Calculated density, density of states at the Fermi level, formation energy and volume per atom for crystals of space group Imm2

This entry gives density, density of states at the Fermi level, formation energy and volume per atom for 7 crystals of space group Imm2. The values come from PBEsol calculations in the unnamed code.

| crystal | density (g/cm³) | DOS at the Fermi level (states/eV per atom) | formation energy (eV/atom) | volume per atom (Å³) |
|---|---|---|---|---|
| In2BSb2As | 5.939 | 0.07 | 0.212 | 26.04 |
| Si5Ge2Sn2C | 4.275 | 0.13 | 0.305 | 20.79 |
| Nb3VN4 | 7.905 | 0.13 | -1.298 | 10.13 |
| Nb3CrN4 | 8.015 | 0.37 | -1.095 | 10.02 |
| TiNb3N4 | 7.661 | 0.45 | -1.396 | 10.37 |
| VNiAu | 12.798 | 0.74 | -0.118 | 13.26 |
| VNiAg | 9.148 | 0.74 | 0.143 | 13.16 |

A higher density of states at the Fermi level mostly goes with a higher density in this table. Si5Ge2Sn2C goes against this: its density of states at the Fermi level is higher than that of In2BSb2As (0.13 states/eV per atom against 0.07 states/eV per atom), yet its density is lower (4.275 g/cm³ against 5.939 g/cm³). Mean density: 9.950 g/cm³ for the 3 crystals that contain vanadium, 6.473 g/cm³ for the rest.